For this table I ran VASP with PBEsol on 8 point defects in crystals that contain arsenic and took their maximum shift of a host atom and outward shift of the neighbours from the output.

\begin{tabular}{lrrrr}
\hline
crystal & crystal structure & defect & max. shift of a host atom (Å) & mean outward shift of neighbours (Å) \\
\hline
Al5InAs6 & P3m1 & Al vacancy (site 3 of 5), cell of 47 atoms & 0.3 & -0.14 \\
In3Sb2As & I-4m2 & As vacancy, cell of 29 atoms & 0.3 & -0.28 \\
Ga2AsN & R3m & N vacancy, cell of 27 atoms & 1.5 & -0.22 \\
Al3In3As2N4 & P3m1 & Al vacancy (site 3 of 3), cell of 35 atoms & 0.4 & -0.37 \\
In3SbAs2 & P3m1 & In-on-As antisite (site 1 of 2), cell of 24 atoms & 0.2 & 0.11 \\
BiAsO4 & I4\_1/a & Bi vacancy, cell of 23 atoms & 0.2 & 0.06 \\
Ga3In3As5P & Pmm2 & In vacancy (next to 2 As and 2 P), cell of 23 atoms & 0.6 & -0.38 \\
Ga5Sb2As3 & Cm & As vacancy (site 1 of 3), cell of 29 atoms & 0.9 & -0.36 \\
\hline
\end{tabular}

I averaged the maximum shift of a host atom separately: 1.0 Å for the 3 crystals that contain gallium, and 0.3 Å for the rest. There is a loose tendency for crystals with a larger maximum shift of a host atom to have a smaller outward shift of the neighbours. One case that goes against this is the N vacancy in Ga2AsN and the Al vacancy in Al3In3As2N4: the N vacancy in Ga2AsN has the larger maximum shift of a host atom of the two (1.5 Å against 0.4 Å), yet its outward shift of the neighbours of −0.22 Å is larger than the −0.37 Å of the Al vacancy in Al3In3As2N4.